## Crystals that contain selenium compared by maximum zone-centre phonon frequency without LO shift, Young's modulus, longitudinal speed of sound and Poisson's ratio

The table below lists the maximum zone-centre phonon frequency without LO shift, Young's modulus, longitudinal speed of sound and Poisson's ratio of 12 crystals that contain selenium, all calculated with PET-MAD-S 1.6+D3(BJ) in UPET.

```
crystal      structure  max. phonon at Γ, no LO shift (cm⁻¹)  Young's modulus (GPa)  longitudinal speed of sound (km/s)  Poisson's ratio
Be3HgSe2S2        Pmm2                                609.36                 101.18                                 5.0           0.2847
Be2HgTe2Se        Imm2                                495.25                  74.75                                 3.9           0.2770
AlGaSe3             Cm                                408.23                  70.24                                 4.4           0.3023
Mg3CdSeS3         P3m1                                400.81                  50.44                                 5.1           0.3538
Cd3Hg2SeS4       I-4m2                                285.70                  36.90                                 3.5           0.3944
ZnHgSeS            R3m                                275.02                  52.00                                 3.6           0.3525
MgHgTeSe           R3m                                255.05                  38.67                                 3.3           0.3514
ZnInAsSe           R3m                                237.02                  66.03                                 4.1           0.3089
Hg6Te4SeS         C222                                226.31                  32.16                                 2.8           0.3788
Cd4HgTe4Se        Imm2                                180.73                  31.92                                 3.0           0.3714
Cd2TeSe            R3m                                173.26                  37.96                                 3.3           0.3555
Cd2Hg2Te3Se         Cm                                164.40                  29.12                                 2.9           0.3848
```

A higher maximum zone-centre phonon frequency without LO shift mostly goes with a higher Young's modulus here, although the trend is not strict. Not every crystal fits, though. Cd3Hg2SeS4 has a higher maximum zone-centre phonon frequency without LO shift than ZnInAsSe (285.70 cm⁻¹ against 237.02 cm⁻¹), yet a lower Young's modulus (36.90 GPa against 66.03 GPa).

Comparing Hg6Te4SeS with Cd2TeSe gives a further exception. Although Hg6Te4SeS has the higher maximum zone-centre phonon frequency without LO shift of the two (226.31 cm⁻¹ versus 173.26 cm⁻¹), its Young's modulus is lower: 32.16 GPa for Hg6Te4SeS and 37.96 GPa for Cd2TeSe. Looking down the maximum zone-centre phonon frequency without LO shift column, the largest value belongs to Be3HgSe2S2 (609.36 cm⁻¹) and the smallest to Cd2Hg2Te3Se (164.40 cm⁻¹).